### Crystals that contain fluorine compared by band gaps

We calculated the band gaps of 8 crystals that contain fluorine with DSH. The calculations used VASP. The table gives the results. Before these calculations, all structures had been relaxed with r2SCAN. The mean atomic mass comes from the chemical formula, not from the calculations.

| crystal | band gap (eV) | mean atomic mass (u) |
|---|---|---|
| HgF2 (fluorite) | 4.67 | 79.5 |
| K3TeF (Pm-3m) | 4.35 | 52.8 |
| Cs3TeF (Pm-3m) | 3.84 | 109.1 |
| CaF2 (fluorite) | 12.89 | 26.0 |
| CaHgF4 (P4/nmm) | 6.51 | 52.8 |
| Rb3TeF (Pm-3m) | 3.99 | 80.6 |
| CaHgF4 (P4/mmm) | 6.95 | 52.8 |
| Na3TeF (Pm-3m) | 4.05 | 43.1 |

The band gap ranges from 3.84 eV for Cs3TeF to 12.89 eV for CaF2. The mean atomic mass largely runs against the band gap. Crystals with a larger band gap mostly show a lower mean atomic mass. HgF2 and Na3TeF go against this trend. The band gap of HgF2 is larger (4.67 eV against 4.05 eV). Yet its mean atomic mass is higher: 79.5 u against 43.1 u. The mean band gap is 8.78 eV among the 3 crystals that contain calcium and 4.18 eV among the remaining ones. The band gap of Rb3TeF (3.99 eV) is close to that of Na3TeF (4.05 eV). The mean atomic mass, however, is 80.6 u for Rb3TeF and 43.1 u for Na3TeF. Consider Na3TeF 4.05 eV, K3TeF 4.35 eV, Rb3TeF 3.99 eV, Cs3TeF 3.84 eV. Here one element is replaced by the next one down its group. The band gap rises at some steps and falls at others.